# Films that contain cadmium and their calculated work function and mean nearest-neighbour distance

The table below lists the work function and mean nearest-neighbour distance of 15 films that contain cadmium, all calculated with PBE in VASP.

| crystal | crystal structure | film | work function (eV) | mean nearest-neighbour distance (Å) |
|---|---|---|---|---|
| MgCd2O3(10-10) | P-3m1 | 11.2 Å | 5.081 | 2.16 |
| CdPt2Sn(11-20) | P-6m2 | 6.2 Å | 4.521 | 2.71 |
| Cd3Sn3Sb4As2(11-20) | – | 7 Å, As at the surface | 4.768 | 2.73 |
| Li2CdAg3(10-10) | – | 8 Å, Cd at the surface | 4.058 | 2.77 |
| Ti2Cd(110) | I4/mmm | 4.1 Å | 3.580 | 2.77 |
| Li3CdAg2(001) | – | 9 Å, Cd at the surface | 3.360 | 2.79 |
| La2CdCu2(100) | Cmmm | 6.5 Å | 3.216 | 2.80 |
| EuCd2As2(0001) | P-3m1 | 21.8 Å | 3.362 | 2.81 |
| CdSe(001) | rock salt | 17.2 Å | 5.095 | 2.81 |
| Li2MgCd(110) | Heusler | 7.1 Å | 3.671 | 2.84 |
| CdTe(110) | rock salt | 12.9 Å | 4.903 | 2.92 |
| In3Cd2Te5(110) | – | 11 Å, Cd at the surface | 4.274 | 3.01 |
| Sc3Cd(0001) | P6_3/mmc | 7.8 Å | 3.745 | 3.14 |
| Mg3Cd(0001) | P6_3/mmc | 10.1 Å | 3.833 | 3.14 |
| Tl3Cd2(0001) | – | 14 Å, Cd at the surface | 3.840 | 3.37 |

We see no clear connection between the mean nearest-neighbour distance and the work function among these crystals.